The table below lists the mean nearest-neighbour distance and density of 17 crystals of four elements. All values were calculated with LDA in CP2K.

```
crystal              mean nearest-neighbour distance (Å)  density (g/cm³)
V2SiP2S2 (P-6m2)                                   2.297            3.899
ScInSi2O7 (C2)                                     1.705            4.321
Bi4PIO4 (C2/m)                                     2.419            9.167
Ca6SnBiN2 (Fm-3m)                                  2.599            4.476
Cd2GeSnAs4 (Aem2)                                  2.495            5.735
SbAsTe2Se (C2/m)                                   2.827            6.374
ScAl3Ga2N6 (Cm)                                    1.900            4.345
ScAl2GaN4 (P3m1)                                   1.912            4.117
GaB3As2N2 (Imm2)                                   1.752            3.882
Rb2AgBiBr6 (P4/mmm)                                2.917            4.678
BiSbTe2Se (P2_1/m)                                 2.977            7.260
Al2Ga4As3P3 (P-4m2)                                2.375            4.288
MnBi2Te2S2 (R3m)                                   2.780            7.332
ScInGe2Te5 (P3m1)                                  2.865            6.307
GaHgSeS (R3m)                                      2.473            6.985
MgZn2CdS4 (Cm)                                     2.345            3.918
GaInBiP (Pmm2)                                     2.527            6.427
```

Bi4PIO4 had the highest density of all the crystals, 9.167 g/cm³, whereas the density of GaB3As2N2 was the lowest, 3.882 g/cm³. When the crystals were compared, those with a higher density mostly also had a larger mean nearest-neighbour distance. An exception to this was Bi4PIO4: its density (9.167 g/cm³) was higher than that of Rb2AgBiBr6 (4.678 g/cm³), but its mean nearest-neighbour distance (2.419 Å) was smaller than that of Rb2AgBiBr6 (2.917 Å). Volumes calculated with LDA are usually a little smaller than measured values, so the resulting densities are a little too high.